## Results for films with (11-20) faces that contain nickel: density of states near the Fermi level, work function and mean nearest-neighbour distance

For 15 films with (11-20) faces that contain nickel, the density of states near the Fermi level, work function and mean nearest-neighbour distance were calculated with PBEsol, using SIESTA 5.4.2. The results are collected in the following table.

```
crystal,crystal structure,film,DOS within 0.2 eV of the Fermi level (states/eV per atom),work function (eV),mean nearest-neighbour distance (Å)
Al2Ni3Sn(11-20),–,"8 Å, Sn at the surface",0.73,4.30,2.445
Al3NiCu(11-20),P3m1,6.1 Å,0.36,4.46,2.420
CoNiAs2(11-20),–,"7 Å, Co at the surface",0.56,4.90,2.306
Al2GaNi3(11-20),–,"8 Å, Ga at the surface",0.58,4.33,2.443
MnNiAs2(11-20),–,"7 Å, Mn at the surface",0.72,4.69,2.398
Al2InNi3(11-20),–,"8 Å, In at the surface",0.68,4.06,2.445
NiCu(11-20),R-3m,3.7 Å,1.04,4.37,2.374
NiTeSe(11-20),P3m1,9.3 Å,0.59,4.82,2.381
AlNi(11-20),–,"8 Å, Al at the surface",0.58,4.14,2.441
NiPdBi2(11-20),P-3m1,4.3 Å,0.54,3.78,2.598
Al3Ni(11-20),R-3m,7.2 Å,0.48,4.05,2.483
NiSe(11-20),–,"10 Å, Se at the surface",0.60,4.92,2.339
FeCoNi(11-20),P3m1,6.1 Å,1.20,3.97,2.363
Ni3TeSe2(11-20),–,"10 Å, Te at the surface",0.59,4.47,2.368
NiAs(11-20),–,"7 Å, Ni at the surface",0.64,4.80,2.337
```

Of all the crystals listed, NiSe(11-20) had the largest work function and NiPdBi2(11-20) the smallest. Crystals with a larger work function tended to have a smaller mean nearest-neighbour distance. An exception was found in Al3NiCu(11-20) and FeCoNi(11-20). Although the work function was larger for Al3NiCu(11-20) (4.46 eV) than for FeCoNi(11-20) (3.97 eV), the mean nearest-neighbour distance of Al3NiCu(11-20) was larger: 2.420 Å against 2.363 Å. Averaged over the 3 crystals that contain arsenic, the work function came to 4.80 eV, against 4.31 eV for the remaining crystals.